**Crystals that contain silver: calculated formation energy and volume per atom**

Calculated values of the formation energy and volume per atom for 12 crystals that contain silver are summarized below. The calculations used r2SCAN as implemented in the unnamed code.

```
crystal       structure  formation energy (eV/atom)  volume per atom (Å³)
NiCu2Ag           F-43m                       0.207                12.652
BaLaAgTeO6        F-43m                      -2.009                14.613
Y2ScCuAg2O6          C2                      -2.505                15.173
NiAg2Sn          Pmn2_1                       0.105                16.548
CdAg5Ge2           Pmm2                       0.123                17.882
Al2GaAg3S6         P31m                      -0.741                18.536
InAg2Ge          P4/mmm                       0.155                19.169
Ca3Ag3SbP2        P-62m                      -0.828                21.629
Ag3Sn4           I4/mmm                       0.149                22.995
Ga2CuAgTeSe3         P1                      -0.483                24.654
CuAgSn8            C222                       0.134                24.802
Na2Ag7P3           C2/m                       0.036                29.419
```

The volume per atom ranges from 12.652 Å³ for NiCu2Ag to 29.419 Å³ for Na2Ag7P3. The formation energy does not follow the volume per atom in any evident way here.